Crystals of space group Cm, computed band gaps

For 17 crystals of space group Cm, band gaps were computed. The method was LDA, and the program was GPAW 26.7.0 with local orbitals. The table shows the results. The structures used here come from a relaxation with r2SCAN. That step came first. The mean atomic mass is not a calculated result. It follows from the formula.

<table>
<tr><th>crystal</th><th>mean atomic mass (u)</th><th>band gap (eV)</th></tr>
<tr><td>MgZnS2</td><td>38</td><td>2.53</td></tr>
<tr><td>ZrTi2GeO8</td><td>32</td><td>2.42</td></tr>
<tr><td>MgZnO2</td><td>30</td><td>2.01</td></tr>
<tr><td>MgZnSe2</td><td>62</td><td>1.70</td></tr>
<tr><td>MgZnTe2</td><td>86</td><td>1.52</td></tr>
<tr><td>CdZnS2</td><td>60</td><td>1.25</td></tr>
<tr><td>MgCd5SeS5</td><td>69</td><td>1.00</td></tr>
<tr><td>ZnCd5SeS5</td><td>72</td><td>0.80</td></tr>
<tr><td>ZnCdTe2</td><td>108</td><td>0.65</td></tr>
<tr><td>ZnCd2Se2S</td><td>80</td><td>0.56</td></tr>
<tr><td>Cd5HgSeS5</td><td>83</td><td>0.44</td></tr>
<tr><td>Ga2Se2S</td><td>66</td><td>0.34</td></tr>
<tr><td>BaAg2GeSeS3</td><td>75</td><td>0.20</td></tr>
<tr><td>In2Se2S</td><td>84</td><td>0.00</td></tr>
<tr><td>GaAgHg2SeS3</td><td>94</td><td>0.00</td></tr>
<tr><td>BaAg2GeSe3S</td><td>87</td><td>0.00</td></tr>
<tr><td>GaAgHg2Se3S</td><td>106</td><td>0.00</td></tr>
</table>

The series MgZnO2 2.01 eV, MgZnS2 2.53 eV, MgZnSe2 1.70 eV, MgZnTe2 1.52 eV replaces one element by the next one down its group. The band gap neither rises nor falls all the way. Crystals with a larger band gap mostly have a lower mean atomic mass. Compare MgZnTe2 and Ga2Se2S. For MgZnTe2, the band gap is 1.52 eV, for Ga2Se2S it is 0.34 eV. So the band gap of MgZnTe2 is larger. But the mean atomic mass of MgZnTe2, 86 u, is higher than that of Ga2Se2S, 66 u. Of the crystals in the table, 11 contain selenium. Mean band gap of this group: 0.46 eV. Mean band gap of the others: 1.73 eV. The band gaps here come from LDA. Such band gaps are usually smaller than measured ones.